## Calculated band gap and electron affinity for films with (0001) faces

These 6 films with (0001) faces are listed with their band gap and electron affinity, which we calculated with HSE06+D3(BJ) in VASP 6.6.1. Before these calculations, the structures had been relaxed with PBEsol.

| crystal | crystal structure | film | band gap (eV) | electron affinity (eV) |
|---|---|---|---|---|
| Gd2O3(0001) | P-3m1 | 17.5 Å | 5.276 | 1.684 |
| SiO2(0001) | P3_121 | 12.7 Å | 5.546 | 4.044 |
| In2S3(0001) | R-3c | 5.9 Å | 2.364 | 4.131 |
| Te(0001) | P3_121 | 5.9 Å | 0.880 | 4.730 |
| SnO2(0001) | P3_121 | 6.3 Å | 2.992 | 6.073 |
| In2O3(0001) | P3_121 | 9.8 Å | 1.783 | 6.182 |

The largest band gap belongs to SiO2(0001), at 5.546 eV, and the smallest band gap to Te(0001), at 0.880 eV. Band gap and electron affinity roughly move against each other: where the band gap is larger, the electron affinity is mostly smaller. Take SiO2(0001) and Gd2O3(0001): the band gap is larger for SiO2(0001) (5.546 eV against 5.276 eV), but the electron affinity is larger (4.044 eV against 1.684 eV).